## Calculated transverse speed of sound and Young's modulus of crystals of 5 elements

What follows is a table of 9 crystals of 5 elements together with their transverse speed of sound and Young's modulus. The values are not measured but calculated, using MACE-MPA-0 as implemented in MACE.

```
crystal         structure  transverse speed of sound (km/s)  Young's modulus (GPa)
Cd2GeSnAsP3            Pm                              1.76                  39.76
ScAlGa2In4O12          P1                              2.18                  71.89
Ba3Zn3As2TeO14       P321                              2.41                  78.10
Mg2Zn2CdCuO6           Cm                              2.57                  87.70
SrLi8MgB4O12         P2/m                              3.71                  89.99
ZnCdGePbO6             R3                              2.28                 106.41
Mg5ZnAl3GaO12          Cm                              3.61                 128.27
Ni2PdPtSi3Ge           Pm                              2.79                 176.10
Si4GeSn2PbO16          Cm                              4.29                 279.65
```

The transverse speed of sound broadly follows the Young's modulus, so that crystals whose Young's modulus is higher tend to have a transverse speed of sound that is higher too. Compare ZnCdGePbO6 and Mg2Zn2CdCuO6. Although the Young's modulus of ZnCdGePbO6 is higher (106.41 GPa against 87.70 GPa), its transverse speed of sound (2.28 km/s) is lower than the 2.57 km/s of Mg2Zn2CdCuO6.

The tendency is broken as well by Ni2PdPtSi3Ge and SrLi8MgB4O12. Of the two, Ni2PdPtSi3Ge has the higher Young's modulus (176.10 GPa against 89.99 GPa), whereas its transverse speed of sound is lower: 2.79 km/s for Ni2PdPtSi3Ge and 3.71 km/s for SrLi8MgB4O12. The transverse speeds of sound range from 1.76 km/s for Cd2GeSnAsP3 up to 4.29 km/s for Si4GeSn2PbO16. It should be kept in mind that such calculations say nothing about whether every one of these crystals can be made. Some exist only on paper.